Using UPET 0.3.1 with PET-OMAD-S, we calculated the lattice parameter a and density of 14 crystals with the rock-salt structure, and the results are collected in the table. The mean atomic mass needs no calculation beyond the formula itself.

```
crystal,mean atomic mass (u),a (Å),density (g/cm³)
CsH,67.0,6.253,3.638
GaSi,48.9,5.168,4.706
AsS,53.5,5.298,4.778
InS,73.4,5.601,5.552
NiS,45.4,4.648,6.002
VO,33.5,4.123,6.344
AsTe,101.3,5.844,6.741
ZrSb,106.5,5.775,7.346
CuSe,71.3,5.043,7.382
BiS,120.5,5.859,7.960
TlSe,141.7,5.942,8.973
HfSi,103.3,5.293,9.251
TlH,102.7,5.174,9.851
LuBi,192.0,6.202,10.688
```

As a rule, though not always, the entries with a higher mean atomic mass also show a larger lattice parameter a. For ZrSb (mean atomic mass 106.5 u, lattice parameter a 5.775 Å) and CsH (mean atomic mass 67.0 u, lattice parameter a 6.253 Å), the tendency fails: the higher mean atomic mass belongs to ZrSb, yet its lattice parameter a is smaller.